The table lists the minimum direct gaps of 12 crystals that contain oxygen, calculated with HSE06 in Quantum ESPRESSO. Structural relaxation was done separately, with r2SCAN. Mean atomic mass is set by the formula alone and is not a calculated quantity.

```
crystal    structure  minimum direct gap (eV)  mean atomic mass (u)
TiSiO4          Cmmm                     2.66                 23.32
YScO3           P3m1                     5.69                 36.37
BaZrAl2O6     P4/mmm                     3.49                 37.85
Zr2N2O        I4/mmm                     3.06                 45.29
LaScO3          P3m1                     5.30                 46.37
Ba2ZrTiO6     P4/mmm                     3.44                 50.97
Sr3ZrHfO7       I4mm                     5.10                 53.71
ZrHfO4         P-4m2                     5.82                 55.62
Hf3TiO8         C222                     4.67                 59.28
HfO2        P4_2/nmc                     5.89                 70.16
BaO         P6_3/mmc                     3.46                 76.66
Ag2O           Pn-3m                     1.14                 77.25
```

Of all entries, HfO2 has the largest minimum direct gap, at 5.89 eV, and Ag2O the smallest, at 1.14 eV. For these crystals, knowing the mean atomic mass says little about the minimum direct gap. With almost equal mean atomic masses, 76.66 u for BaO and 77.25 u for Ag2O, the two still differ clearly in minimum direct gap: 3.46 eV against 1.14 eV. Averaged over the 4 entries that contain hafnium, the minimum direct gap is 5.37 eV. For the rest it is 3.53 eV.